Elastic constant C12, maximum zone-centre phonon frequency without LO shift and minimum optical phonon frequency across crystals of space group P4_2/mnm

Let's look at 7 crystals of space group P4_2/mnm. We use the unnamed code with r2SCAN to calculate their elastic constant C12, maximum zone-centre phonon frequency without LO shift and minimum optical phonon frequency, and the table sums them up.

| crystal | C12 (GPa) | max. phonon at Γ, no LO shift (cm⁻¹) | min. optical phonon at Γ (cm⁻¹) |
|---|---|---|---|
| Al2MoO6 | 199.0 | 873 | 90 |
| Ga2MoO6 | 190.1 | 842 | 25 |
| TiO2 | 198.3 | 812 | 78 |
| In2MoO6 | 171.6 | 811 | 63 |
| ZrO2 | 184.4 | 778 | 117 |
| MgO | 100.3 | 626 | 109 |
| ZnO | 109.9 | 590 | 66 |

If we scan the elastic constant C12 column, Al2MoO6 comes out on top and MgO ends up at the bottom. The table shows a clear tendency. Crystals whose maximum zone-centre phonon frequency without LO shift is higher mostly have an elastic constant C12 that is higher too. One exception shows up with Ga2MoO6 and TiO2: Ga2MoO6 has the higher maximum zone-centre phonon frequency without LO shift (842 cm⁻¹ against 812 cm⁻¹), and still its elastic constant C12 is lower, 190.1 GPa against 198.3 GPa. Al2MoO6 199.0 GPa, Ga2MoO6 190.1 GPa, In2MoO6 171.6 GPa: we swap one element for the next one down its group, and the elastic constant C12 goes down at every step.